Calculated density, volume per atom and formation energy for crystals of space group P2/m

For 9 crystals of space group P2/m, the density, volume per atom and formation energy were computed at the PBEsol level in VASP and are listed here.

| crystal | density (g/cm³) | volume per atom (Å³) | formation energy (eV/atom) |
|---|---|---|---|
| CoCuPt2 | 16.04 | 13.3 | -0.016 |
| FeNi | 8.81 | 10.8 | -0.016 |
| InAu3Bi | 13.62 | 22.3 | -0.061 |
| Fe3CoNiPt3 | 14.21 | 12.7 | -0.126 |
| FeRuTe4 | 8.60 | 21.5 | -0.297 |
| CrAgSnS4 | 4.80 | 20.1 | -0.446 |
| Al8CoNi4Ag | 5.45 | 13.4 | -0.502 |
| FeRuS4 | 5.62 | 14.0 | -0.665 |
| SiGeSn2O8 | 6.22 | 10.4 | -1.948 |

There was a general trend in the table for the density to be higher when the formation energy was higher. An exception to this was found in CrAgSnS4 compared with SiGeSn2O8: -0.446 eV/atom against -1.948 eV/atom for the formation energy, which is higher for CrAgSnS4, but 4.80 g/cm³ against 6.22 g/cm³ for the density, which is lower for CrAgSnS4. We split the table into the 3 crystals that contain cobalt and the rest. Their mean densities were 11.90 g/cm³ and 7.95 g/cm³. Of the crystals in the table, CoCuPt2 had the highest density (16.04 g/cm³) and CrAgSnS4 the lowest density (4.80 g/cm³). Calculations of this kind do not show whether all of these crystals can be made, and some of them exist only on paper.